Worked example: substitution energy and change in volume per atom of gallium-doped crystals

Consider 12 gallium-doped crystals. For each of them, substitution energy and change in volume per atom were calculated with MACE-MPA-0, using MACE, and the results are collected in the table.

```
crystal,crystal structure,defect,substitution energy (eV),change in volume (%)
Ti2Si3Ge,P2,"Ga-doped, cell of 36 atoms",0.167,-0.1
MgBe3O4,I-42m,"Ga-doped, cell of 64 atoms",1.827,-0.5
MoSiGe,I4mm,"Ga-doped, cell of 27 atoms",0.606,0.7
Zn,hcp,"Ga-doped, cell of 36 atoms",0.096,0.8
TiMoSi,Ima2,"Ga-doped, cell of 24 atoms",1.007,0.8
ThCoSn,P-62m,"Ga-doped, cell of 27 atoms",0.004,-1.1
Si7Ge,Amm2,"Ga-doped, cell of 32 atoms",0.314,0.3
NiSi,Pnma,"Ga-doped, cell of 32 atoms",0.299,0.7
InAgSe2,R-3m,"Ga-doped, cell of 28 atoms",0.278,-1.3
Al,fcc,"Ga-doped, cell of 27 atoms",0.055,0.2
SiGe6,Cm,"Ga-doped, cell of 28 atoms",0.145,0.0
TaNb3Al12,P2/m,"Ga-doped, cell of 32 atoms",0.137,-0.1
```

Averaged over the 6 crystals that contain silicon, the change in volume per atom comes to 0.4 %, compared with −0.3 % for the rest. Comparing change in volume per atom with substitution energy row by row, no consistent pattern appears.